## The density, Fermi velocity and volume per atom of crystals of two elements

The table lists the density, Fermi velocity and volume per atom of 11 crystals of two elements, all calculated with PBE in VASP.

<table>
<tr><th>crystal</th><th>structure</th><th>density (g/cm³)</th><th>mean Fermi velocity (×10⁵ m/s)</th><th>volume per atom (Å³)</th></tr>
<tr><td>InCd</td><td>CsCl type</td><td>7.28</td><td>13.4</td><td>25.91</td></tr>
<tr><td>Cu3Ge</td><td>P-6m2</td><td>8.07</td><td>10.0</td><td>13.54</td></tr>
<tr><td>LiAg</td><td>WC type</td><td>5.71</td><td>9.9</td><td>16.70</td></tr>
<tr><td>WMo3</td><td>Cmmm</td><td>12.31</td><td>7.4</td><td>15.90</td></tr>
<tr><td>LaAu3</td><td>Fm-3m</td><td>13.34</td><td>7.2</td><td>22.71</td></tr>
<tr><td>NiAs</td><td>zinc blende</td><td>5.97</td><td>6.4</td><td>18.58</td></tr>
<tr><td>FePt2</td><td>P-3m1</td><td>16.82</td><td>4.9</td><td>14.68</td></tr>
<tr><td>TiW2</td><td>Fmmm</td><td>14.22</td><td>4.5</td><td>16.18</td></tr>
<tr><td>MnSe</td><td>NiAs type</td><td>5.80</td><td>4.0</td><td>19.17</td></tr>
<tr><td>HfAl</td><td>WC type</td><td>8.69</td><td>3.7</td><td>19.64</td></tr>
<tr><td>NbCo2</td><td>CdI2 type</td><td>8.55</td><td>3.0</td><td>13.65</td></tr>
</table>

The largest volume per atom belongs to InCd (25.91 Å³), the smallest volume per atom to Cu3Ge (13.54 Å³). Sorting by density leaves the volume per atom without a recognisable pattern. To get the density, divide the mean atomic mass (in u) by the volume per atom (in Å³) and multiply by 1.6605. The result is in g/cm³. The density hardly separates HfAl from NbCo2 (8.69 g/cm³ against 8.55 g/cm³). Their volumes per atom, 19.64 Å³ and 13.65 Å³, differ clearly.